Crystals of three elements: band gaps

Calculations with HSE06, run in the unnamed code, provide the band gaps of the 15 crystals of three elements listed below. Before the calculations, the structures were relaxed with LDA. The column for mean atomic mass follows from the formula of each crystal and does not depend on the calculations.

| crystal | structure | mean atomic mass (u) | band gap (eV) |
|---|---|---|---|
| LiAlO2 | P6_3/mmc | 16.48 | 5.7 |
| ZrTiO4 | I-4m2 | 33.85 | 3.8 |
| Na3ClO | Pm-3m | 24.08 | 3.8 |
| ZrTi3O8 | Cmmm | 30.23 | 3.6 |
| BaTiO3 | Amm2 | 46.64 | 3.5 |
| Sc3InN4 | Cmmm | 38.21 | 1.8 |
| TiSiC2 | P6_3mc | 24.99 | 1.6 |
| MoTeO6 | P4/mbm | 39.94 | 1.4 |
| Sc3InN4 | Pm-3m | 38.21 | 1.3 |
| Sc3AlN4 | Cmmm | 27.23 | 1.3 |
| CeRu4P12 | Im-3 | 53.89 | 1.0 |
| TiInO3 | R3c | 42.14 | 0.0 |
| Zn6WO8 | Fm-3m | 46.94 | 0.0 |
| MnCdO2 | P3m1 | 49.84 | 0.0 |
| CdNiO2 | P3m1 | 50.78 | 0.0 |

As a rule, those crystals whose band gap is larger have a mean atomic mass that is lower. An exception is BaTiO3 compared with Sc3AlN4. Its band gap is larger: 3.5 eV versus 1.3 eV. Its mean atomic mass is higher: 46.64 u versus 27.23 u.